This table gives calculated values of the Fermi velocity and elastic constant C11 for 9 crystals of two elements. The calculations were carried out with PBE+D3(BJ) in CP2K.

| crystal | structure | mean Fermi velocity (×10⁵ m/s) | C11 (GPa) |
|---|---|---|---|
| ZnAu | CsCl type | 14.482 | 144 |
| AuSn | NiAs type | 11.368 | 103 |
| LiPb | CsCl type | 14.689 | 50 |
| InAs | rock salt | 8.375 | 152 |
| Al3Sb | I4/mmm | 11.976 | 65 |
| LaC2 | I4/mmm | 8.367 | 142 |
| CdAu | CsCl type | 14.964 | 109 |
| InPb2 | I4/mmm | 12.296 | 38 |
| AgS | zinc blende | 4.754 | 68 |

No clear connection between the elastic constant C11 and the Fermi velocity can be seen among these crystals. A similar elastic constant C11 does not guarantee a similar Fermi velocity. For ZnAu the two values are 144 GPa and 14.482 ×10⁵ m/s, and for LaC2 they are 142 GPa and 8.367 ×10⁵ m/s.